Crystals that contain thallium: shear modulus, Poisson's ratio and Debye temperature

The table below lists the shear modulus, Poisson's ratio and Debye temperature of 9 crystals that contain thallium, all calculated with PBE in CP2K 2026.2.

```
crystal  structure  shear modulus (GPa)  Poisson's ratio  elastic Debye temperature (K)
Ti3TlN       Pm-3m                   36             0.39                            291
TlI      rock salt                    6             0.31                             95
TlCd3         R-3m                    4             0.44                             78
TlBr     rock salt                    6             0.32                            101
Sc3TlN       Pm-3m                   79             0.20                            435
TlI      CsCl type                    7             0.32                             96
AlTlSb2      P-4m2                   19             0.28                            188
AlTlSeS     P4/mmm                   15             0.37                            187
TlCl     rock salt                    7             0.33                            114
```

There is a rough trend. A higher shear modulus usually comes with a higher Debye temperature. This does not hold for TlI (CsCl type) and TlBr, though: the shear modulus of TlI (CsCl type) is higher (7 GPa compared with 6 GPa), yet its Debye temperature is lower than that of TlBr (96 K compared with 101 K). The shear modulus runs from 4 GPa for TlCd3 up to 79 GPa for Sc3TlN.